**Calculated change in volume per atom, density of states near the Fermi level and distance to the site's neighbours for antimony-doped crystals**

The table below lists 14 antimony-doped crystals with their change in volume per atom, density of states near the Fermi level and distance to the site's neighbours, all calculated with PBE in GPAW 26.7.0.

```
crystal  crystal structure                      defect  change in volume (%)  DOS within 0.4 eV of the Fermi level (states/eV per atom)  mean distance to neighbours (Å)
PtBi2                 P31m  Sb-doped, cell of 27 atoms                -0.648                                                      0.432                            2.662
GaInSe2             P4/mmm  Sb-doped, cell of 32 atoms                 0.549                                                      0.391                            2.915
FeTe2                 Pnnm  Sb-doped, cell of 24 atoms                -0.313                                                      0.355                            2.583
Pt3SiGe               Cmcm  Sb-doped, cell of 30 atoms                 1.683                                                      0.333                            2.694
YAl2Ge2              P-3m1  Sb-doped, cell of 30 atoms                 2.049                                                      0.321                            2.744
PdAs2                 Pa-3  Sb-doped, cell of 24 atoms                 1.635                                                      0.290                            2.619
GeSn2C                P3m1  Sb-doped, cell of 36 atoms                 1.741                                                      0.259                            2.785
GeSn                  P3m1  Sb-doped, cell of 24 atoms                 2.438                                                      0.188                            2.779
Si2Ge3C               P3m1  Sb-doped, cell of 24 atoms                 3.260                                                      0.167                            2.571
Si2GeC                Pmm2  Sb-doped, cell of 32 atoms                 2.253                                                      0.148                            2.525
Si4Ge3C               Amm2  Sb-doped, cell of 32 atoms                 2.130                                                      0.143                            2.689
Si6SnC                 R3m  Sb-doped, cell of 32 atoms                 5.095                                                      0.127                            2.725
BeGeAs2                R3m  Sb-doped, cell of 28 atoms                 2.141                                                      0.121                            2.672
Si4GeC3              P-43m  Sb-doped, cell of 32 atoms                 5.703                                                      0.071                            2.498
```

Sb-doped PtBi2 has the highest density of states near the Fermi level of the table, 0.432 states/eV per atom. At the other end is Sb-doped Si4GeC3, with 0.071 states/eV per atom. Crystals with a larger change in volume per atom mostly have a lower density of states near the Fermi level, although this is a tendency rather than a strict rule. Compare Sb-doped GeSn with Sb-doped Si4Ge3C. Although the change in volume per atom of Sb-doped GeSn (2.438 %) is larger than that of Sb-doped Si4Ge3C (2.130 %), the density of states near the Fermi level of Sb-doped GeSn (0.188 states/eV per atom) is higher than that of Sb-doped Si4Ge3C (0.143 states/eV per atom). A similar case involves Sb-doped Si2Ge3C and Sb-doped BeGeAs2. Comparing the two, Sb-doped Si2Ge3C has the larger change in volume per atom at 3.260 %, whereas Sb-doped BeGeAs2 has 2.141 %. Even so, the density of states near the Fermi level of Sb-doped Si2Ge3C is higher than that of Sb-doped BeGeAs2, 0.167 states/eV per atom against 0.121 states/eV per atom. The 6 crystals that contain carbon have a mean density of states near the Fermi level of 0.152 states/eV per atom, while the others have a mean of 0.304 states/eV per atom.